Calculated effective electron mass and Poisson's ratio of crystals that contain chlorine

The table lists effective electron mass and Poisson's ratio for 8 crystals that contain chlorine, calculated with PBEsol in VASP 6.6.1.

| crystal | electron mass (mₑ) | Poisson's ratio |
|---|---|---|
| Cs2BrCl (P-3m1) | 0.384 | 0.3031 |
| NaCl (rock salt) | 0.389 | 0.2569 |
| Rb2PtCl4 (P4/mmm) | 0.951 | 0.2527 |
| Cu4BrCl3 (P-43m) | 0.182 | 0.4128 |
| CsKAg4IBrCl4 (Pm) | 0.447 | 0.3475 |
| Cs2Cd2Br3Cl3 (R-3m) | 0.182 | 0.3013 |
| Li3Cl2F (I4/mmm) | 0.550 | 0.2086 |
| Ca2BrCl3 (Pm) | 0.799 | 0.2735 |

As Poisson's ratio rises, effective electron mass mostly falls. Against this tendency, the Poisson's ratio of CsKAg4IBrCl4 exceeds that of Cs2Cd2Br3Cl3 (0.3475 against 0.3013), while its effective electron mass is larger: 0.447 mₑ against 0.182 mₑ. Averaged over the 3 crystals that contain caesium, the effective electron mass is 0.338 mₑ. Over the remaining crystals it is 0.574 mₑ.